**Calculated work function and mean nearest-neighbour distance of films that contain mercury**

Calculations with PBE in SIESTA 5.4.2 supplied the work function and mean nearest-neighbour distance shown below for 9 films that contain mercury.

```
crystal	crystal structure	film	work function (eV)	mean nearest-neighbour distance (Å)
HgRu2Si(110)	P4/mmm	6.2 Å	4.327	2.575
Zn3HgPt2(001)	–	7 Å, Hg at the surface	3.804	2.580
MgHgS2(110)	–	11 Å, Hg at the surface	4.623	2.635
Mg2HgPbS4(110)	–	11 Å, Pb at the surface	3.031	2.639
Ag2Au3Hg(11-20)	–	9 Å, Hg at the surface	3.807	2.867
Zn2Hg3(101)	–	12 Å, Zn at the surface	3.298	2.934
ScCdHg2(0001)	–	7 Å, Hg at the surface	2.692	3.070
SrInHg(10-10)	–	9 Å, Hg at the surface	2.585	3.195
RbHg2(100)	Imma	10.6 Å	1.754	3.237
```

A larger mean nearest-neighbour distance generally goes with a smaller work function in this table, with some exceptions. One exception is MgHgS2(110): its mean nearest-neighbour distance of 2.635 Å is larger than the 2.575 Å of HgRu2Si(110), but its work function, 4.623 eV, is larger than that of HgRu2Si(110), 4.327 eV. With a mean nearest-neighbour distance of 2.635 Å, MgHgS2(110) nearly matches Mg2HgPbS4(110) (2.639 Å). Its work function of 4.623 eV, however, is clearly different from the 3.031 eV of Mg2HgPbS4(110). The work function is largest for MgHgS2(110) and smallest for RbHg2(100), the two values being 4.623 eV and 1.754 eV.